Films with (11-20) faces: mean nearest-neighbour distance and ionisation energy

In this exercise we work with 12 films with (11-20) faces, whose mean nearest-neighbour distance and ionisation energy were computed at the PBEsol level in Quantum ESPRESSO.

```
crystal                crystal structure                    film  mean nearest-neighbour distance (Å)  ionisation energy (eV)
Pb2TeS(11-20)                       R-3m                  10.9 Å                               2.8986                     4.5
GaInO3(11-20)                        R3c                  10.5 Å                               1.9402                     7.1
Y6Sc3Al3Se4O14(11-20)                  –  8 Å, Se at the surface                               2.0458                     6.7
Y2ScAlO6(11-20)                      R-3                   8.2 Å                               1.9654                     6.1
GaInN2(11-20)                       P3m1                   6.7 Å                               1.9419                     5.5
GaIn4SbAs4(11-20)                    R3m                   4.3 Å                               2.5583                     5.0
Zn4CdSeS4(11-20)                     R3m                   3.9 Å                               2.2767                     6.0
GaInAsP(11-20)                      P3m1                   6.1 Å                               2.4259                     5.3
GaIn2SbAs2(11-20)                   P3m1                   6.5 Å                               2.5789                     4.8
CdHgTeS(11-20)                      P3m1                   4.4 Å                               2.5210                     5.6
MgZnTe2(11-20)                       R3m                  11.0 Å                               2.6453                     5.5
In2PN(11-20)                         R3m                   3.8 Å                               2.1755                     5.4
```

Mean nearest-neighbour distance and ionisation energy tend to move in opposite directions here, a larger mean nearest-neighbour distance mostly coming with a lower ionisation energy. Compare CdHgTeS(11-20) with In2PN(11-20). With 2.5210 Å against 2.1755 Å, CdHgTeS(11-20) has the larger mean nearest-neighbour distance, and still its ionisation energy is higher: 5.6 eV against 5.4 eV. For GaInO3(11-20) the mean nearest-neighbour distance is 1.9402 Å, for GaInN2(11-20) it is 1.9419 Å, nearly equal. Their ionisation energy, however, is 7.1 eV and 5.5 eV respectively. Reading down the column, Pb2TeS(11-20) has the largest mean nearest-neighbour distance, 2.8986 Å, and GaInO3(11-20) the smallest, 1.9402 Å.